A table of elastic constant C12, volume per atom, elastic constant C13 and elastic constant C33 for crystals of space group P3m1

What follows is a table of 7 crystals of space group P3m1 with their elastic constant C12, volume per atom, elastic constant C13 and elastic constant C33, each value calculated with r2SCAN+D3(BJ)-ATM in the unnamed code.

```
crystal  C12 (GPa)  volume per atom (Å³)  C13 (GPa)  C33 (GPa)
In2TeS       20.99                 31.17         11       27.8
In2SeS       25.56                 28.23         11       29.5
Ga2SbAs      38.19                 25.48         30      130.1
MgCdSeS      46.91                 25.40         40       89.1
InBPN        70.79                 13.77         57      388.4
GaBPN        80.63                 11.70         50      463.1
AlBPN        85.33                 11.38         59      412.2
```

- No crystal in the table has a volume per atom above that of In2TeS, which is 31.17 Å³, or below that of AlBPN, which is 11.38 Å³.
- The order by elastic constant C12 is the exact reverse of the order by volume per atom for every crystal in the table.
- If you separate out the 3 crystals that contain boron, their mean volume per atom is 12.28 Å³, against 27.57 Å³ for the remaining ones.

Calculations like these leave open whether all of the crystals can be made, and some have so far only been described on paper.